Calculated with PBEsol+D3(BJ) in SIESTA 5.4.2, the distance to the site's neighbours and change in volume per atom of 7 point defects in crystals that contain arsenic are collected in the table below.

| crystal | crystal structure | defect | mean distance to neighbours (Å) | change in volume (%) |
|---|---|---|---|---|
| Al3Ga4SbAs6 | I-4m2 | 8.33% C | 2.02 | -4.44 |
| In3Sb2As | Imm2 | 6.67% Zn | 2.55 | -2.02 |
| Ga2AsN | P3m1 | 12.5% Ge | 2.37 | -0.54 |
| AlGa3InAs5 | Imm2 | 10% Si | 2.40 | -0.38 |
| In6Sb5As | P3m1 | 20% Sn | 2.80 | -0.04 |
| AlGa2Sb2As | Cmc2_1 | 12.5% Te | 2.71 | 0.94 |
| In2AsP | P-4m2 | 25% Sn | 2.71 | 2.91 |

At 2.80 Å, the distance to the site's neighbours of In6Sb5As with 20% Sn is the largest in the set. That of Al3Ga4SbAs6 with 8.33% C, 2.02 Å, is the smallest. The distance to the site's neighbours and the change in volume per atom tend to rise together: crystals with a larger distance to the site's neighbours mostly show a larger change in volume per atom. Compare In6Sb5As with 20% Sn and In2AsP with 25% Sn. Although the distance to the site's neighbours of In6Sb5As with 20% Sn is larger (2.80 Å against 2.71 Å), its change in volume per atom (-0.04 %) is smaller than the 2.91 % of In2AsP with 25% Sn. Of the entries, 4 contain gallium, and their mean distance to the site's neighbours is 2.38 Å, compared with 2.69 Å for the remaining crystals.